The following data cover 8 point defects in crystals that contain manganese. For each crystal they give the density of states near the Fermi level and maximum atomic spin moment, calculated with PBEsol in GPAW 26.7.0.

```
crystal      crystal structure                        defect  DOS within 0.4 eV of the Fermi level (states/eV per atom)  max. spin moment of an atom (μB)
CaMnSi                  P4/nmm                        25% Al                                                       0.77                             2.000
MnFe2Ni5Pt4               P4mm                        10% Au                                                       0.92                             3.358
BaMn2Sb2                I4/mmm                        25% Mo                                                       0.72                             3.328
MnS2                     Fd-3m                      12.5% Cr                                                       0.45                             2.710
MnAuSn            half-Heusler                        25% Zn                                                       0.34                             3.774
Mn3Ge               Cu3Au type                        25% Si                                                       1.07                             1.614
MnS                  rock salt                        25% Cr                                                       0.65                             3.714
Mn2FeSi                Heusler  Si vacancy, cell of 31 atoms                                                       1.02                             1.936
```

In most cases, a larger maximum atomic spin moment goes with a lower density of states near the Fermi level. MnFe2Ni5Pt4 with 10% Au runs against this tendency when compared with MnS2 with 12.5% Cr. Its maximum atomic spin moment is larger, with 3.358 μB as opposed to 2.710 μB. Its density of states near the Fermi level, however, is higher, with 0.92 states/eV per atom as opposed to 0.45 states/eV per atom.